Calculated with MACE-MPA-0+D3(BJ) in MACE, the density, shear modulus and elastic constant C12 of 12 crystals that contain scandium are collected in the table below.

```
crystal             density (g/cm³)  shear modulus (GPa)  C12 (GPa)
YSc3B4O12 (R32)                3.50                 40.5     144.45
ScGaO3 (R32)                   5.01                 79.5     147.65
ScNbSiGeO8 (I-4m2)             4.57                 78.5      95.37
ScAlBi2O6 (P-6m2)              7.10                 45.1     121.84
LaYSc2O6 (P-3m1)               4.81                 62.1     114.64
YSc3GaN5 (R3m)                 5.27                126.3     116.19
ScTaO4 (I-4m2)                 6.03                 55.7     105.12
Sc2GaInO6 (P-6m2)              5.05                 62.8     160.72
ScGaO3 (P3m1)                  4.54                 52.7     104.85
Y2Sc4InN7 (I4mm)               5.43                137.6      79.51
ScAlIn2N4 (P-42m)              5.37                 49.5     115.58
Sc2Se3 (R-3m)                  4.72                 23.9      20.00
```

Sorting by the density leaves the shear modulus without a clear pattern. Of the crystals listed, 3 contain nitrogen. Their mean shear modulus is 104.5 GPa, while that of the others is 55.6 GPa. Whether every one of these crystals can be made is not settled by such calculations. Some are known only on paper.